Densities of states near the Fermi level for a set of crystals that contain hafnium

We calculate the densities of states near the Fermi level of 9 crystals that contain hafnium. We use PBEsol and run the calculations in Quantum ESPRESSO. The table below shows the results. No calculation gives the mean atomic mass. We take it from the formula.

```
crystal            mean atomic mass (u)  DOS within 0.2 eV of the Fermi level (states/eV per atom)
CsHfSb (P4/nmm)                  144.39                                                       1.06
ScHfW2Mo2 (Imm2)                 130.50                                                       0.69
HfTa3Al2C2 (P3m1)                 99.92                                                       0.32
HfWCN (P3m1)                      97.09                                                       0.36
HfTiSiGe (Pm)                     81.77                                                       0.33
ZrHf2CN2 (I4/mmm)                 81.37                                                       0.25
ZrHf2C2N (P-3m1)                  81.04                                                       0.16
Zr2Hf2NbN5 (Cm)                   70.24                                                       0.27
ZrHfTi2Si4 (Pm)                   59.72                                                       0.28
```

The density of states near the Fermi level of CsHfSb is 1.06 states/eV per atom. This is the highest value here. The lowest value belongs to ZrHf2C2N, at 0.16 states/eV per atom. As a rule, a higher density of states near the Fermi level comes with a higher mean atomic mass. The rule is a tendency, not a law. An exception is ZrHfTi2Si4 against ZrHf2CN2. Its density of states near the Fermi level is higher (0.28 states/eV per atom against 0.25 states/eV per atom), yet its mean atomic mass is lower (59.72 u against 81.37 u). Group the crystals. Those that contain zirconium (4 of them) average 0.24 states/eV per atom in density of states near the Fermi level. The remaining ones average 0.55 states/eV per atom.

These calculations do not show whether all of these crystals can be made. Some of them exist only on paper.